The table lists the density and density of states near the Fermi level of 8 crystals that contain lead, as calculated with PBE in VASP.

| crystal | density (g/cm³) | DOS within 0.2 eV of the Fermi level (states/eV per atom) |
|---|---|---|
| ZnCu2PbS4 (I-4) | 5.1 | 0.3 |
| Si2Pb (C2/m) | 5.5 | 0.1 |
| SiSn2Pb7 (R3m) | 7.1 | 0.3 |
| La2AgPbSb4 (P-4m2) | 7.7 | 0.4 |
| ZrRuPb2O6 (P4/mmm) | 8.5 | 0.3 |
| V3Pb (Pm-3n) | 9.4 | 1.4 |
| Fe3SnPb (R-3m) | 9.6 | 0.6 |
| ZnPb3 (Fm-3m) | 9.9 | 0.5 |

The highest density in the table is found for ZnPb3 (9.9 g/cm³), the lowest for ZnCu2PbS4 (5.1 g/cm³). Crystals with a higher density mostly have a higher density of states near the Fermi level as well. An exception is seen for ZnPb3 and V3Pb: ZnPb3 has the higher density of the two (9.9 g/cm³ against 9.4 g/cm³), yet its density of states near the Fermi level is lower (0.5 states/eV per atom against 1.4 states/eV per atom).